# Product of resistivity and mean free path, Drude plasma energy and mean nearest-neighbour distance of crystals that contain tungsten

The table below collects the product of resistivity and mean free path, Drude plasma energy and mean nearest-neighbour distance for 11 crystals that contain tungsten, computed with PBEsol in VASP 6.6.1.

```
crystal  structure  resistivity × mean free path (×10⁻¹⁶ Ω m²)  Drude plasma energy (eV)  mean nearest-neighbour distance (Å)
WMo      CsCl type                                         6.9                      7.69                                2.722
W3Mo2         R-3m                                         7.3                      7.90                                2.723
TaNbW2        Cmm2                                         7.4                      7.10                                2.732
W3Mo         Fm-3m                                         7.9                      7.55                                2.727
WMoN        I4_1md                                         8.4                      5.27                                2.088
Rh2W          Cmcm                                         9.3                      4.70                                2.667
TaW4          C2/m                                         9.5                      7.05                                2.729
AgW           Cmme                                        10.6                      5.73                                2.706
Ta2WN3         P-6                                        12.7                      4.42                                2.067
AlRh2W      P4/mmm                                        13.8                      5.27                                2.604
TiWN2        P-6m2                                        34.5                      1.96                                2.130
```

Most of the time, the crystal with the higher Drude plasma energy is also the one with the larger mean nearest-neighbour distance. One exception is WMo against TaW4: WMo has the higher Drude plasma energy (7.69 eV against 7.05 eV), yet its mean nearest-neighbour distance is smaller, 2.722 Å against 2.729 Å. Of all the crystals here, TaNbW2 gives the largest mean nearest-neighbour distance, 2.732 Å, and Ta2WN3 the smallest mean nearest-neighbour distance, 2.067 Å.